## Films that contain cadmium: electron affinity, minimum direct gap and mean nearest-neighbour distance

The table lists electron affinity, minimum direct gap and mean nearest-neighbour distance for 11 films that contain cadmium. All values were calculated with PBEsol in VASP.

| crystal | crystal structure | film | electron affinity (eV) | minimum direct gap (eV) | mean nearest-neighbour distance (Å) |
|---|---|---|---|---|---|
| ZnCdHgTe3(010) | Imm2 | 9.0 Å | 3.9 | 1.1 | 2.6886 |
| Zn3CdO4(010) | Cm | 5.0 Å | 4.6 | 1.3 | 1.9298 |
| Cd2TeSe(11-20) | R3m | 8.9 Å | 4.2 | 1.3 | 2.6439 |
| MgCdTeS(11-20) | – | 8 Å, Te at the surface | 3.7 | 1.3 | 2.5044 |
| CdSe(11-20) | wurtzite | 6.5 Å | 4.1 | 1.8 | 2.5893 |
| Cd4HgTe5(11-20) | R3m | 4.6 Å | 3.5 | 1.8 | 2.7428 |
| CdPbTeS(11-20) | R3m | 6.3 Å | 3.3 | 2.0 | 2.6612 |
| MgCdSeS(11-20) | P3m1 | 6.2 Å | 3.7 | 2.3 | 2.4627 |
| Zn4CdSe4S(100) | Imm2 | 4.0 Å | 3.5 | 2.3 | 2.3450 |
| Zn2CdSeS2(11-20) | P3m1 | 3.9 Å | 3.6 | 2.4 | 2.3051 |
| MgZn2CdS4(010) | Cm | 3.9 Å | 3.4 | 3.0 | 2.2866 |

At the top of the range is MgZn2CdS4(010), with the largest minimum direct gap: 3.0 eV. At the bottom is ZnCdHgTe3(010), with 1.1 eV. Minimum direct gap and electron affinity tend to move in opposite directions. Where the minimum direct gap is larger, the electron affinity is mostly smaller. Take MgCdSeS(11-20) and Cd4HgTe5(11-20). MgCdSeS(11-20) has the larger minimum direct gap, 2.3 eV against 1.8 eV. But its electron affinity is larger, 3.7 eV against 3.5 eV.